Using the unnamed code at the PBEsol level, I obtained the distance to the site's neighbours, density of states near the Fermi level and change in volume per atom of 9 point defects in crystals that contain niobium, as listed below.

```
crystal     crystal structure                                                               defect  mean distance to neighbours (Å)  DOS within 0.4 eV of the Fermi level (states/eV per atom)  change in volume (%)
TiNb2MoSi8               C222                                                             6.25% Bi                            2.931                                                       0.40                 4.117
TaNbSi2C4                P3m1                                           Bi-doped, cell of 32 atoms                            2.303                                                       0.36                 3.924
NbCrW2N4                 P3m1                                                              4.17% S                            2.321                                                       0.45                 1.990
NbSi5C6                  P3m1                                                              16.7% B                            2.081                                                       0.10                 1.897
TaNbN2                  P-6m2                                                              6.25% F                            2.291                                                       0.20                 0.979
Nb5Si3               P6_3/mcm                                                                5% Hf                            2.675                                                       0.73                 0.596
NbRu3                  P4/mmm  Co-doped, −1.6% biaxial strain in the (001) plane, cell of 32 atoms                            2.677                                                       1.07                -0.459
Nb2C                CdI2 type                        25% N, −1% biaxial strain in the (0001) plane                            2.163                                                       0.44                -0.626
HfNb2                   P-3m1                                                             8.33% Mn                            2.983                                                       1.37                -1.506
```

Crystals with a larger distance to the site's neighbours mostly have a higher density of states near the Fermi level as well. One counterexample is TiNb2MoSi8 with 6.25% Bi compared with NbCrW2N4 with 4.17% S. Its distance to the site's neighbours is larger (2.931 Å versus 2.321 Å), while its density of states near the Fermi level is lower (0.40 states/eV per atom versus 0.45 states/eV per atom). In this table HfNb2 with 8.33% Mn has the largest distance to the site's neighbours, 2.983 Å, and NbSi5C6 with 16.7% B the smallest, 2.081 Å.